### Effective electron mass and static permittivity of crystals of space group I4_1/a

What this table holds is the effective electron mass and static permittivity of 12 crystals of space group I4_1/a. None of it is measured: every value comes from PBEsol calculations run in VASP 6.6.1.

| crystal | electron mass (mₑ) | static relative permittivity |
|---|---|---|
| LuVO4 | 2.073 | 16.6 |
| CaSeO4 | 0.541 | 10.6 |
| ThGeO4 | 0.552 | 19.6 |
| TlTcO4 | 1.154 | 12.0 |
| Li4AsH | 0.301 | 27.2 |
| CaTeO4 | 0.413 | 16.6 |
| CaSO4 | 1.142 | 10.8 |
| CaMoO4 | 2.669 | 11.8 |
| Li4PH | 0.331 | 19.6 |
| KTcO4 | 2.552 | 5.8 |
| Li4HN | 0.467 | 11.8 |
| SrWO4 | 2.925 | 9.4 |

If you sort by effective electron mass, the static permittivities tend to drop as you go, so a larger effective electron mass mostly goes with a lower static permittivity. The tendency does not hold for every pair. LuVO4 has the larger effective electron mass (2.073 mₑ against 0.541 mₑ for CaSeO4), yet its static permittivity of 16.6 is higher than that of CaSeO4, at 10.6. Comparing ThGeO4 with CaTeO4 gives another case that breaks the pattern, since ThGeO4 has the larger effective electron mass, 0.552 mₑ compared with 0.413 mₑ, and yet its static permittivity of 19.6 is higher than the 16.6 of CaTeO4. If you run down the column, SrWO4 has the largest effective electron mass at 2.925 mₑ, and Li4AsH has the smallest at 0.301 mₑ. Averaged over the 3 crystals that contain hydrogen, the effective electron mass is 0.366 mₑ. For the remaining ones it is 1.558 mₑ. The series CaSO4 1.142 mₑ, CaSeO4 0.541 mₑ, CaTeO4 0.413 mₑ swaps a single element for the next one down its group, and the effective electron mass goes down each time.